Calculated distance to the site's neighbours, change in volume per atom and substitution energy for point defects in crystals that contain iron

The table lists distance to the site's neighbours, change in volume per atom and substitution energy for 21 point defects in crystals that contain iron. All values were calculated with PET-OMat-S in UPET 0.3.1.

```
crystal     crystal structure                                                             defect  mean distance to neighbours (Å)  change in volume (%)  substitution energy (eV)
VFeN2                   P-4m2                                         Cr-doped, cell of 32 atoms                             1.87                 -0.50                     0.779
Al2Fe                  I4/mmm                                         Ga-doped, cell of 27 atoms                             2.74                  0.16                     0.480
FeCo2Si               Heusler                                         Mn-doped, cell of 32 atoms                             2.46                  0.22                    -0.380
Fe2Ni                  I4/mmm  Cr-doped, −2% biaxial strain in the (001) plane, cell of 27 atoms                             2.52                  0.08                     0.183
Ga4FeAgSe8                 C2                                         As-doped, cell of 28 atoms                             2.54                 -0.39                     1.112
AlFe3                   Fm-3m                                         Co-doped, cell of 32 atoms                             2.47                  0.11                     0.145
FeGe2                  I4/mcm                                         Sn-doped, cell of 24 atoms                             2.97                  2.05                     0.388
Al5FeCu4               P4/mmm                                         Ru-doped, cell of 40 atoms                             2.53                  0.80                    -0.654
Fe2B                   I4/mcm                                         Co-doped, cell of 24 atoms                             2.49                 -0.27                     0.057
MnFe6Co                P4/mmm                                         Cu-doped, cell of 32 atoms                             2.49                 -0.10                     0.716
FeNi3              Cu3Au type                                         Re-doped, cell of 32 atoms                             2.53                  1.22                     0.834
LiFeP                  P4/nmm                                         As-doped, cell of 24 atoms                             2.33                  1.25                     0.772
Fe2Co3Ni3               P-4m2                                         Cu-doped, cell of 32 atoms                             2.50                  0.08                     0.633
Zr2V3Fe                  R-3m                                         Mo-doped, cell of 24 atoms                             2.99                 -1.75                     0.304
KFeSe2                   C2/c                                         Ti-doped, cell of 32 atoms                             2.41                  2.81                    -2.609
Fe3CoNi2                 Pmmm                                         Zn-doped, cell of 36 atoms                             2.55                  0.69                     0.063
Fe7Co                   Im-3m                                         Mn-doped, cell of 32 atoms                             2.45                 -0.60                     0.452
FeCu2SnS4                Fmm2                                         Ge-doped, cell of 32 atoms                             2.33                 -1.66                     0.130
Al2Fe3Si3                 P-1                                         As-doped, cell of 32 atoms                             2.57                  0.88                     1.033
Fe3Pt              Cu3Au type                                         Cu-doped, cell of 32 atoms                             2.59                 -1.47                     0.913
Fe2CoGe                 F-43m                                         Mn-doped, cell of 32 atoms                             2.49                 -0.02                    -0.165
```

As-doped Ga4FeAgSe8 has the highest substitution energy in the table: 1.112 eV. Ti-doped KFeSe2 has the lowest: -2.609 eV. In this set, the distance to the site's neighbours does not follow the substitution energy in any clear way. Cr-doped VFeN2 and As-doped LiFeP match closely in substitution energy (0.779 eV, 0.772 eV). They part clearly in distance to the site's neighbours (1.87 Å, 2.33 Å).